Using VASP at the PBE+U level, we have calculated the formation energy, maximum atomic spin moment and volume per atom of 9 crystals that contain molybdenum. The results are collected in the table below.

```json
[
  {"crystal": "Gd9W3MoP (P6_3/mmc)", "formation energy (eV/atom)": 0.02, "max. spin moment of an atom (μB)": 7.10, "volume per atom (Å³)": 25.69},
  {"crystal": "EuMoB3 (P2_1/m)", "formation energy (eV/atom)": -0.33, "max. spin moment of an atom (μB)": 6.71, "volume per atom (Å³)": 12.01},
  {"crystal": "CsCoMo2O8 (P-1)", "formation energy (eV/atom)": -1.96, "max. spin moment of an atom (μB)": 3.14, "volume per atom (Å³)": 19.32},
  {"crystal": "Sr4Cr3MoO12 (P4/mmm)", "formation energy (eV/atom)": -2.71, "max. spin moment of an atom (μB)": 2.85, "volume per atom (Å³)": 12.21},
  {"crystal": "Ni6MoO12 (R-3)", "formation energy (eV/atom)": -1.04, "max. spin moment of an atom (μB)": 1.51, "volume per atom (Å³)": 10.19},
  {"crystal": "MnAgMoO4 (Imma)", "formation energy (eV/atom)": -1.63, "max. spin moment of an atom (μB)": 4.60, "volume per atom (Å³)": 13.63},
  {"crystal": "Ba3Ni2MoO9 (P6_3/mmc)", "formation energy (eV/atom)": -2.25, "max. spin moment of an atom (μB)": 1.58, "volume per atom (Å³)": 13.47},
  {"crystal": "Ni2MoO6 (P4_2/mnm)", "formation energy (eV/atom)": -1.36, "max. spin moment of an atom (μB)": 1.47, "volume per atom (Å³)": 10.54},
  {"crystal": "Ba4Co6MoO16 (Fmm2)", "formation energy (eV/atom)": -2.06, "max. spin moment of an atom (μB)": 2.94, "volume per atom (Å³)": 18.44}
]
```

The largest volume per atom in the table belongs to Gd9W3MoP (25.69 Å³), and the smallest to Ni6MoO12 (10.19 Å³). A larger volume per atom is, for the most part, accompanied by a larger maximum atomic spin moment. Ba4Co6MoO16 and EuMoB3 run counter to this tendency. The volume per atom of Ba4Co6MoO16 (18.44 Å³) exceeds that of EuMoB3 (12.01 Å³), whereas the maximum atomic spin moment of Ba4Co6MoO16 (2.94 μB) is smaller than that of EuMoB3 (6.71 μB). Among the 3 crystals that contain nickel, the mean volume per atom is 11.40 Å³. The remaining crystals have a mean of 16.88 Å³.